### Summary of work function, surface energy and density of states near the Fermi level for films that contain lead

Calculated values of work function, surface energy and density of states near the Fermi level are given below for 11 films that contain lead. All were obtained with PBEsol in GPAW 26.7.0.

| crystal | crystal structure | film | work function (eV) | surface energy (J/m²) | DOS within 0.2 eV of the Fermi level (states/eV per atom) |
|---|---|---|---|---|---|
| Sc2ZnPb(110) | P4/mmm | 9.8 Å | 3.994 | 1.04 | 1.095 |
| RhPb(110) | CsCl type | 9.4 Å | 4.284 | 0.48 | 0.815 |
| PtPb4(001) | Ccce | 13.4 Å | 3.956 | 0.65 | 0.502 |
| MgPb(001) | Pmma | 16.0 Å | 3.905 | 0.48 | 0.476 |
| GePb(11-20) | P3m1 | 3.9 Å | 4.046 | 0.47 | 0.463 |
| SrPb(010) | Cmcm | 18.3 Å | 2.343 | 0.36 | 0.420 |
| PbBi(010) | P2_1/m | 4.5 Å | 3.875 | 0.30 | 0.413 |
| LiPb(110) | CsCl type | 12.4 Å | 3.730 | 0.53 | 0.339 |
| GePb2C(11-20) | R3m | 6.1 Å | 3.402 | -0.12 | 0.320 |
| SiGe2Pb(11-20) | R3m | 10.4 Å | 4.601 | 0.71 | 0.310 |
| Si2Ge3Pb(010) | Imm2 | 6.1 Å | 4.752 | 0.98 | 0.274 |

The work function is largest for Si2Ge3Pb(010), with 4.752 eV, and smallest for SrPb(010), with 2.343 eV. A higher surface energy mostly goes with a larger work function. An exception is seen for LiPb(110) and GePb(11-20): LiPb(110) has the higher surface energy of the two (0.53 J/m² against 0.47 J/m²), yet its work function is smaller (3.730 eV against 4.046 eV).